### Crystals of space group I4mm that contain ruthenium compared by density and mean nearest-neighbour distance

The following table gives calculated density and mean nearest-neighbour distance for 10 crystals of space group I4mm that contain ruthenium. The calculations used MACE-MPA-0 and were carried out in MACE 0.3.16. The mean atomic mass follows from the formula, so it does not depend on the method used.

| crystal | density (g/cm³) | mean atomic mass (u) | mean nearest-neighbour distance (Å) |
|---|---|---|---|
| CoNiRuSi6 | 5.17 | 43.0 | 2.35 |
| SrZnRuO4 | 5.71 | 45.4 | 1.99 |
| Al2NiCuRu | 7.08 | 55.5 | 2.48 |
| CoPtRuSi6 | 6.56 | 58.2 | 2.38 |
| TiAlRu | 6.56 | 58.6 | 2.61 |
| AlCoRu | 8.30 | 62.3 | 2.50 |
| ZrRuPb2O6 | 8.43 | 70.3 | 2.15 |
| CoNiRu | 10.07 | 72.9 | 2.53 |
| AlAgPtRu2 | 11.92 | 106.4 | 2.65 |
| Zn2FeRu3Pb2 | 11.48 | 113.0 | 2.66 |

The table shows a positive tendency between mean atomic mass and density. A higher mean atomic mass mostly comes with a higher density. TiAlRu and Al2NiCuRu go against this tendency. The mean atomic mass of TiAlRu (58.6 u) is higher than that of Al2NiCuRu (55.5 u), yet its density (6.56 g/cm³) is lower than the density of Al2NiCuRu (7.08 g/cm³). TiAlRu is the less dense of the two even though its atoms are heavier. The reason is that they take up more room: the volume per atom is 14.846 Å³ for TiAlRu against 13.013 Å³ for Al2NiCuRu. Density is mean atomic mass divided by volume per atom, so the extra volume more than cancels the extra mass. Of the crystals listed, AlAgPtRu2 has the highest density (11.92 g/cm³) and CoNiRuSi6 has the lowest density (5.17 g/cm³).